**Films with (110) faces that contain cobalt and their calculated work function and net spin moment per atom**

These 11 films with (110) faces that contain cobalt are listed with their work function and net spin moment per atom, which we calculated with LDA in VASP.

| crystal | crystal structure | film | work function (eV) | net moment per atom (μB) |
|---|---|---|---|---|
| VAlFeCo(110) | F-43m | 5.9 Å | 5.0 | 0.00 |
| CoCuAg(110) | I4mm | 9.2 Å | 4.9 | 0.53 |
| TiMnCo2(110) | Heusler | 4.0 Å | 4.6 | 0.83 |
| FeCoRuSi(110) | F-43m | 6.0 Å | 5.1 | 0.95 |
| Fe3CoB2(110) | Fmm2 | 8.8 Å | 4.8 | 0.97 |
| MnCo2Si(110) | Heusler | 7.8 Å | 5.1 | 1.02 |
| AlFe2Co3(110) | – | 12 Å, Al at the surface | 5.0 | 1.46 |
| Fe2CoCu(110) | Pmmm | 6.0 Å | 5.3 | 1.51 |
| Fe2CoNi(110) | P4/mmm | 6.8 Å | 5.1 | 1.62 |
| Fe2Co3Pt(110) | – | 12 Å, Pt at the surface | 5.8 | 1.71 |
| FeCo(110) | CsCl type | 7.8 Å | 5.3 | 2.13 |

As the work function goes up, the net spin moment per atom mostly goes up with it. Compare VAlFeCo(110) and Fe3CoB2(110). The work function of VAlFeCo(110) is larger (5.0 eV against 4.8 eV), but its net spin moment per atom is smaller (0.00 μB against 0.97 μB). The net spin moment per atom spans from VAlFeCo(110), at 0.00 μB, to FeCo(110), at 2.13 μB.